### Calculated formation energy, elastic constant C13 and Poisson's ratio across crystals of space group R-3m

Below are calculated formation energy, elastic constant C13 and Poisson's ratio for 8 crystals of space group R-3m. The calculations used SevenNet-l3i5 and ran in SevenNet 0.13.0.

| crystal | formation energy (eV/atom) | C13 (GPa) | Poisson's ratio |
|---|---|---|---|
| Zr3Hf2O10 | −3.35 | 196.7 | 0.318 |
| Ta5Al2C3 | −0.59 | 149.8 | 0.324 |
| AlCuSe2 | −0.49 | 41.7 | 0.368 |
| TiNiSi4 | −0.36 | 89.9 | 0.361 |
| Mn3Fe3Ge2 | −0.15 | 122.1 | 0.337 |
| MnNiTe2 | −0.08 | 79.4 | 0.366 |
| AuPt | 0.03 | 151.0 | 0.403 |
| Hg6Sb3As | 0.17 | 33.4 | 0.451 |

There is a clear trend. A higher formation energy tends to come with a higher Poisson's ratio. A few crystals may break it. Not every crystal fits. Mn3Fe3Ge2 has a higher formation energy than AlCuSe2, −0.15 eV/atom against −0.49 eV/atom. Yet its Poisson's ratio is lower, 0.337 against 0.368. Hg6Sb3As has the highest formation energy in the table, at 0.17 eV/atom. Zr3Hf2O10 has the lowest, at −3.35 eV/atom.